## Table of densities of states near the Fermi level for crystals that contain nitrogen

This entry covers 13 crystals that contain nitrogen. Their densities of states near the Fermi level come from LDA calculations run in FLEUR. Each crystal structure had first been relaxed with r2SCAN, and these calculations build on that. Unlike the other columns, the mean atomic mass is not computed but simply read off from the formula.

```
crystal,mean atomic mass (u),DOS within 0.2 eV of the Fermi level (states/eV per atom)
HfTaWN3 (P3m1),98,0.40
HfTaNbN3 (P3m1),82,0.41
CdWN2 (P6_3/mmc),81,0.11
LuInN2 (P4/mmm),79,0.05
HfTiCN (R3m),63,0.31
NbMoN2 (Pmma),54,0.45
TiNbN2 (P4/mmm),42,0.47
TiNbN2 (Pmm2),42,0.62
ZrVCN (R3m),42,0.46
NbV2N3 (P-6),39,0.29
TiVMoN3 (Imm2),39,0.63
Ti3MoN4 (P-6m2),37,0.67
Sc3N2 (R-3m),33,0.62
```

- The density of states near the Fermi level mostly falls as the mean atomic mass rises.
- NbMoN2 does not fit this tendency. Its mean atomic mass is higher than that of NbV2N3 (54 u against 39 u), yet its density of states near the Fermi level is higher (0.45 states/eV per atom against 0.29 states/eV per atom).
- Although the mean atomic mass is almost the same for HfTaNbN3 and CdWN2, at 82 u and 81 u, the density of states near the Fermi level differs clearly: 0.41 states/eV per atom against 0.11 states/eV per atom.
- Averaged over the 3 crystals that contain molybdenum, the density of states near the Fermi level is 0.58 states/eV per atom. For the rest it is 0.37 states/eV per atom.
- Of all the crystals listed, Ti3MoN4 comes out with the highest density of states near the Fermi level (0.67 states/eV per atom), while LuInN2 has the lowest (0.05 states/eV per atom).